**Young's modulus, isotopically pure lattice thermal conductivity at 300 K and Poisson's ratio of crystals that contain selenium: calculated values**

Calculations with PET-MAD-S 1.6 in UPET were made for 20 crystals that contain selenium, and the Young's modulus, isotopically pure lattice thermal conductivity at 300 K and Poisson's ratio obtained from them are listed below.

<table>
<tr><th>crystal</th><th>Young's modulus (GPa)</th><th>lattice thermal conductivity at 300 K, single isotopes (W/(m K))</th><th>Poisson's ratio</th></tr>
<tr><td>MgAl2Se4 (spinel)</td><td>82</td><td>7.53</td><td>0.30</td></tr>
<tr><td>GaAgSe2 (I-42d)</td><td>47</td><td>0.99</td><td>0.35</td></tr>
<tr><td>MgSe (rock salt)</td><td>114</td><td>10.99</td><td>0.21</td></tr>
<tr><td>MgZnSe2 (P-4m2)</td><td>60</td><td>18.44</td><td>0.32</td></tr>
<tr><td>Zn4SeS3 (P-43m)</td><td>86</td><td>22.21</td><td>0.30</td></tr>
<tr><td>HgAl2Se4 (I-4)</td><td>55</td><td>2.10</td><td>0.26</td></tr>
<tr><td>MgZnSe2 (P3m1)</td><td>57</td><td>16.03</td><td>0.32</td></tr>
<tr><td>FeSe2 (Pnnm)</td><td>216</td><td>32.54</td><td>0.19</td></tr>
<tr><td>Cu2AgAsSe4 (I-42m)</td><td>49</td><td>1.33</td><td>0.37</td></tr>
<tr><td>CdHgSeS (Pmm2)</td><td>38</td><td>0.78</td><td>0.38</td></tr>
<tr><td>Zn4Te2SeS (P3m1)</td><td>71</td><td>9.68</td><td>0.29</td></tr>
<tr><td>MgZn3Te2Se2 (P3m1)</td><td>57</td><td>9.32</td><td>0.30</td></tr>
<tr><td>Cu2AgPSe4 (I-42m)</td><td>56</td><td>0.92</td><td>0.35</td></tr>
<tr><td>Mg3Zn3Se2S4 (P3m1)</td><td>64</td><td>13.01</td><td>0.33</td></tr>
<tr><td>ZnGaAgSe3 (Cm)</td><td>55</td><td>2.40</td><td>0.34</td></tr>
<tr><td>MgZnSe2 (Pmc2_1)</td><td>57</td><td>14.57</td><td>0.32</td></tr>
<tr><td>Zn3Cd3Se2S4 (P3m1)</td><td>56</td><td>7.25</td><td>0.34</td></tr>
<tr><td>MgHgSe2 (P-4m2)</td><td>42</td><td>1.58</td><td>0.35</td></tr>
<tr><td>Zn3CdTe2Se2 (P3m1)</td><td>55</td><td>5.20</td><td>0.31</td></tr>
<tr><td>Zn3Be2SeS4 (I-4m2)</td><td>111</td><td>27.16</td><td>0.27</td></tr>
</table>

The isotopically pure lattice thermal conductivity at 300 K ranged from 0.78 W/(m K) for CdHgSeS to 32.54 W/(m K) for FeSe2. The Young's modulus and the isotopically pure lattice thermal conductivity at 300 K went largely together: a higher Young's modulus usually came with a higher isotopically pure lattice thermal conductivity at 300 K. This did not hold for MgAl2Se4 and MgZnSe2 (P3m1). The Young's modulus of MgAl2Se4 was higher (82 GPa against 57 GPa), while its isotopically pure lattice thermal conductivity at 300 K was lower (7.53 W/(m K) against 16.03 W/(m K)). The comparison of MgSe with MgZnSe2 (P-4m2) gave one more exception. In spite of the higher Young's modulus of MgSe, 114 GPa compared with 60 GPa, its isotopically pure lattice thermal conductivity at 300 K of 10.99 W/(m K) was lower than the 18.44 W/(m K) of MgZnSe2 (P-4m2). For the 4 crystals that contain silver, the mean isotopically pure lattice thermal conductivity at 300 K was 1.41 W/(m K). For the rest of the table it was 12.40 W/(m K). The Young's modulus of MgZnSe2 (P3m1), 57 GPa, lay close to that of Cu2AgPSe4, 56 GPa. Their isotopically pure lattice thermal conductivity at 300 K, on the other hand, was clearly different: 16.03 W/(m K) against 0.92 W/(m K). Not all of these crystals were necessarily possible to make. The calculations did not decide this, and some existed only on paper.